# Calculated mean nearest-neighbour distance, density of states near the Fermi level and work function for films with (001) faces

This brief covers 13 films with (001) faces. For each, it gives mean nearest-neighbour distance, density of states near the Fermi level and work function. The values come from PBEsol calculations run in VASP 6.6.1.

<table>
<tr><th>crystal</th><th>crystal structure</th><th>film</th><th>mean nearest-neighbour distance (Å)</th><th>DOS within 0.2 eV of the Fermi level (states/eV per atom)</th><th>work function (eV)</th></tr>
<tr><td>Co2Ni3(001)</td><td>Immm</td><td>6.1 Å</td><td>2.3537</td><td>1.083</td><td>4.43</td></tr>
<tr><td>TiTa2N3(001)</td><td>I4/mmm</td><td>13.0 Å</td><td>2.1203</td><td>0.439</td><td>3.04</td></tr>
<tr><td>Al4Ni3(001)</td><td>C2/m</td><td>4.5 Å</td><td>2.3767</td><td>0.607</td><td>4.51</td></tr>
<tr><td>Ni3Sn2Sb2(001)</td><td>C2/m</td><td>15.4 Å</td><td>2.5557</td><td>0.509</td><td>4.47</td></tr>
<tr><td>Ni2Ru3(001)</td><td>–</td><td>9 Å, Ni at the surface</td><td>2.5279</td><td>1.283</td><td>4.80</td></tr>
<tr><td>Ta2Nb2Mo2C3(001)</td><td>C2/m</td><td>14.0 Å</td><td>2.1322</td><td>0.525</td><td>4.53</td></tr>
<tr><td>Ta2Nb3B5(001)</td><td>–</td><td>8 Å, Ta at the surface</td><td>2.0671</td><td>0.268</td><td>3.73</td></tr>
<tr><td>YbSi(001)</td><td>Cmcm</td><td>7.7 Å</td><td>2.7116</td><td>0.546</td><td>3.57</td></tr>
<tr><td>Pt2SbAs3(001)</td><td>–</td><td>11 Å, Sb at the surface</td><td>2.5160</td><td>0.445</td><td>4.20</td></tr>
<tr><td>CrMoSi2(001)</td><td>P2_1</td><td>14.1 Å</td><td>2.3791</td><td>0.854</td><td>4.09</td></tr>
<tr><td>Co2Ni2Cu(001)</td><td>Immm</td><td>12.4 Å</td><td>2.3950</td><td>1.135</td><td>4.57</td></tr>
<tr><td>VC(001)</td><td>rock salt</td><td>10.3 Å</td><td>2.0015</td><td>0.553</td><td>4.34</td></tr>
<tr><td>MnFe2(001)</td><td>Fmmm</td><td>17.8 Å</td><td>2.3865</td><td>1.236</td><td>4.98</td></tr>
</table>

The density of states near the Fermi level spans from 0.268 states/eV per atom for Ta2Nb3B5(001) to 1.283 states/eV per atom for Ni2Ru3(001). The work function and the density of states near the Fermi level tend to rise together. Crystals with a larger work function mostly have a higher density of states near the Fermi level.

Compare Ni3Sn2Sb2(001) with CrMoSi2(001). The work function of Ni3Sn2Sb2(001) is larger, at 4.47 eV against 4.09 eV. The density of states near the Fermi level of Ni3Sn2Sb2(001) is lower, at 0.509 states/eV per atom against 0.854 states/eV per atom. This breaks the trend. Al4Ni3(001) and Co2Ni2Cu(001) match closely in work function (4.51 eV, 4.57 eV). They part clearly in density of states near the Fermi level (0.607 states/eV per atom, 1.135 states/eV per atom). The 3 crystals that contain tantalum have a mean density of states near the Fermi level of 0.411 states/eV per atom. The others average 0.825 states/eV per atom.